The table below lists 11 crystals of space group P-43m that contain tellurium. For each crystal it gives the lattice parameter a, elastic constant C12, elastic constant C11 and minimum optical phonon frequency. All values were calculated with PBEsol in VASP.

```
crystal    a (Å)  C12 (GPa)  C11 (GPa)  min. optical phonon at Γ (cm⁻¹)
Zn4TeSe3    5.75         49      84.23                             65.2
Cu3SbTe4    5.76         40      79.51                             45.9
Zn4Te3Se    5.96         43      74.21                             52.9
Zn3CdTe4    6.18         39      65.45                             42.7
Cd4TeSe3    6.19         43      60.52                             35.9
Hg4TeSe3    6.24         44      58.56                             13.4
MgMn3Te4    6.30         38      51.01                             39.5
Zn3PbTe4    6.36         36      50.67                             28.1
ZnCd3Te4    6.39         37      56.82                             34.9
Na2Cd3Te4   6.71         24      40.62                             38.3
K4SnTe4     7.14          7      25.84                             20.8
```

There is a tendency in the table. Crystals with a higher elastic constant C11 generally show a smaller lattice parameter a. It holds for most crystals, but not necessarily for all. Here is one exception. The elastic constant C11 of ZnCd3Te4 is 56.82 GPa, and that of MgMn3Te4 is 51.01 GPa. So ZnCd3Te4 has the higher elastic constant C11. But the lattice parameter a of ZnCd3Te4 is larger: 6.39 Å, compared with 6.30 Å for MgMn3Te4. Here one element moves down its group: Zn4TeSe3 5.75 Å, Cd4TeSe3 6.19 Å, Hg4TeSe3 6.24 Å. The lattice parameter a becomes larger with every step. Which crystal has the largest lattice parameter a? The answer is K4SnTe4, with 7.14 Å. The smallest lattice parameter a is found for Zn4TeSe3, with 5.75 Å.